Calculated work function and mean nearest-neighbour distance of single layers that contain iodine

Calculated values of the work function and mean nearest-neighbour distance are presented for 9 single layers that contain iodine. The calculations were carried out with VASP 6.6.1 at the PBE level.

| crystal | work function (eV) | mean nearest-neighbour distance (Å) |
|---|---|---|
| YCI | 4.43 | 2.2590 |
| Y2C2IBr | 4.44 | 2.2208 |
| La2C2IBr | 4.66 | 2.3335 |
| AlPd4RuI2 | 4.78 | 2.7273 |
| CoICl | 4.97 | 2.4500 |
| FeI2 | 4.99 | 2.8252 |
| AgHgI2 | 5.05 | 2.8499 |
| CoI2 | 5.39 | 2.7759 |
| I | 5.63 | 3.2329 |

Values of the work function range from 4.43 eV for YCI to 5.63 eV for I. In broad terms, the work function tends to be larger where the mean nearest-neighbour distance is larger.

Comparing YCI with Y2C2IBr illustrates a departure from the trend. With a mean nearest-neighbour distance of 2.2590 Å against 2.2208 Å, YCI might be expected to follow the pattern, yet its work function of 4.43 eV is smaller than the 4.44 eV found for Y2C2IBr. Among the 3 crystals that contain carbon, the mean work function is 4.51 eV. The remaining crystals have a mean of 5.13 eV.